### Crystals with the cubic perovskite structure compared by formation energy, density and lattice parameter a

The rows hold 17 crystals with the cubic perovskite structure. Their formation energy, density and lattice parameter a are calculated values, obtained with PET-MAD-S 1.6 in UPET. Mean atomic masses follow from the formulas. They are not results of the calculations.

| crystal | formation energy (eV/atom) | density (g/cm³) | mean atomic mass (u) | a (Å) |
|---|---|---|---|---|
| LiPbH3 | 0.190 | 6.8 | 43.4 | 3.753 |
| AgHgH3 | 0.737 | 8.9 | 62.3 | 3.870 |
| ZnAgF3 | -2.020 | 6.1 | 46.0 | 3.983 |
| MgHgF3 | -2.650 | 7.4 | 56.4 | 3.993 |
| KZnF3 | -2.862 | 4.1 | 32.3 | 4.043 |
| RbHgH3 | 0.037 | 6.8 | 57.8 | 4.134 |
| BaCuF3 | -2.842 | 5.7 | 51.6 | 4.217 |
| KPdF3 | -2.074 | 4.4 | 40.5 | 4.243 |
| KCdF3 | -2.705 | 4.1 | 41.7 | 4.376 |
| TiPbS3 | -1.010 | 5.4 | 70.2 | 4.759 |
| NaHgCl3 | -1.115 | 3.8 | 66.0 | 5.235 |
| LiHgCl3 | -0.955 | 3.6 | 62.8 | 5.250 |
| KHgCl3 | -1.336 | 3.9 | 69.2 | 5.267 |
| CsScBr3 | -1.959 | 4.3 | 83.5 | 5.433 |
| CsCdBr3 | -1.589 | 4.8 | 97.0 | 5.534 |
| CsGeBr3 | -1.346 | 4.3 | 89.1 | 5.541 |
| CsSnBr3 | -1.479 | 4.1 | 98.3 | 5.824 |

Sort the rows by mean atomic mass, and the lattice parameter a mostly rises along with it. One exception is AgHgH3. Its mean atomic mass is higher than that of KPdF3, 62.3 u against 40.5 u. Yet its lattice parameter a is smaller, 3.870 Å against 4.243 Å. Going down a group gives LiHgCl3 5.250 Å, NaHgCl3 5.235 Å, KHgCl3 5.267 Å. The lattice parameter a does not keep to one direction.